We look at 6 point defects in crystals that contain selenium. The table gives their maximum gap near the Fermi level and defect formation energy. The values were calculated in GPAW 26.7.0 with PBE+D3(BJ).

| crystal | crystal structure | defect | max. gap near the Fermi level (eV) | defect formation energy (eV) |
|---|---|---|---|---|
| ZrSe2 | CdI2 type | F interstitial, cell of 25 atoms | 0.327 | −1.68 |
| Mo4SeS7 | P3m1 | S-on-Se antisite, cell of 48 atoms | 0.669 | −0.58 |
| Ga8Se5S3 | Cm | S interstitial, cell of 33 atoms | 0.894 | 0.26 |
| GaSe | R3m | H interstitial, cell of 29 atoms | 0.639 | 1.54 |
| Sn2SeS3 | C2/m | S-on-Sn antisite (site 3 of 3), cell of 24 atoms | 0.712 | 2.89 |
| ZrSnSe2S2 | P3m1 | Zr vacancy, cell of 23 atoms | 0.973 | 6.49 |

Crystals with a higher defect formation energy mostly have a larger maximum gap near the Fermi level as well. The trend fails for the H interstitial in GaSe and the S-on-Se antisite in Mo4SeS7. Their defect formation energy values are 1.54 eV and −0.58 eV. Their maximum gap near the Fermi level values are 0.639 eV and 0.669 eV. The maximum gap near the Fermi level of the H interstitial in GaSe is smaller, although its defect formation energy is higher. Of all the crystals, the Zr vacancy in ZrSnSe2S2 has the highest defect formation energy. It is 6.49 eV. At the other end stands the F interstitial in ZrSe2, with −1.68 eV.

We treat neutral defects only. Atoms are exchanged with the pure elements, and the energies are given on that basis.